## Crystals of space group R3m: bulk modulus and Debye temperature

What follows is a table of 10 crystals of space group R3m. For each, the bulk modulus and Debye temperature come from calculations with PBEsol, carried out in VASP 6.6.1.

| crystal | bulk modulus (GPa) | elastic Debye temperature (K) |
|---|---|---|
| Al4GaSb3P2 | 63 | 330.97 |
| MgAlSbTe | 44 | 227.43 |
| NbAg3Te3Se | 25 | 152.82 |
| Al3GaInP5 | 82 | 435.89 |
| Rb3KZnP2 | 17 | 169.45 |
| GeS | 53 | 359.22 |
| AlIn3SbAs3 | 53 | 235.67 |
| PtSn3SeS7 | 42 | 268.43 |
| NbAu3Te3Se | 33 | 162.04 |
| NbCu3Te3Se | 38 | 222.18 |

Crystals with a higher Debye temperature tend to have a higher bulk modulus as well. Compare Rb3KZnP2 and NbAg3Te3Se: the Debye temperature is higher for Rb3KZnP2 (169.45 K, against 152.82 K), while the bulk modulus is lower (17 GPa, against 25 GPa).